### Calculated effective electron mass, effective hole mass and minimum direct gap of crystals that contain yttrium

Below are the effective electron mass, effective hole mass and minimum direct gap of 9 crystals that contain yttrium, as calculated using PBE in ABINIT.

<table>
<tr><th>crystal</th><th>electron mass (mₑ)</th><th>hole mass (mₑ)</th><th>minimum direct gap (eV)</th></tr>
<tr><td>YScAlInN4 (Cm)</td><td>0.43</td><td>0.6</td><td>1.63</td></tr>
<tr><td>Y2O3 (P-3m1)</td><td>0.80</td><td>0.9</td><td>4.45</td></tr>
<tr><td>YAlO3 (cubic perovskite)</td><td>0.47</td><td>0.8</td><td>3.46</td></tr>
<tr><td>Y5GaN6 (P3m1)</td><td>0.33</td><td>0.3</td><td>0.88</td></tr>
<tr><td>Sr2YSbO6 (Fm-3m)</td><td>0.37</td><td>1.4</td><td>3.58</td></tr>
<tr><td>YScAlN3 (P3m1)</td><td>0.29</td><td>0.4</td><td>1.53</td></tr>
<tr><td>Y2ScInN4 (R-3m)</td><td>0.41</td><td>0.6</td><td>1.53</td></tr>
<tr><td>Y2Al5BN8 (P3m1)</td><td>0.33</td><td>0.9</td><td>2.23</td></tr>
<tr><td>YGaO3 (P6_3/mmc)</td><td>0.35</td><td>1.2</td><td>2.80</td></tr>
</table>

The largest minimum direct gap belongs to Y2O3 (4.45 eV) and the smallest to Y5GaN6 (0.88 eV). A larger effective hole mass tends to go with a larger minimum direct gap, although not in every case. Y2Al5BN8 and YAlO3 are an exception: the effective hole mass of Y2Al5BN8 is larger (0.9 mₑ against 0.8 mₑ), but its minimum direct gap of 2.23 eV is smaller than that of YAlO3 (3.46 eV). Splitting the table, the 4 crystals that contain oxygen give a mean minimum direct gap of 3.57 eV and the others 1.56 eV.